# A table of mean nearest-neighbour distance and formation energy for crystals that contain hydrogen

Using GPAW with PBE, the mean nearest-neighbour distance and formation energy were calculated for 6 crystals that contain hydrogen, and the table below gives the values.

| crystal | structure | mean nearest-neighbour distance (Å) | formation energy (eV/atom) |
|---|---|---|---|
| Na3As2PH18 | P-3m1 | 1.699 | 0.234 |
| MoH | P4_2/mmc | 1.835 | 0.159 |
| BaB2H2 | P-3m1 | 1.458 | 0.104 |
| ZrHfH4 | C2/m | 2.052 | -0.533 |
| KNaH2S2 | Pccm | 1.914 | -0.727 |
| ScH2F | P4/mmm | 1.966 | -1.440 |

Where the formation energy is higher, the mean nearest-neighbour distance is mostly smaller. Against this trend, Na3As2PH18 has a higher formation energy than BaB2H2 (0.234 eV/atom and 0.104 eV/atom), but a mean nearest-neighbour distance that is larger, 1.699 Å as opposed to 1.458 Å. Na3As2PH18 has the highest formation energy in the table, 0.234 eV/atom, and ScH2F the lowest formation energy, -1.440 eV/atom.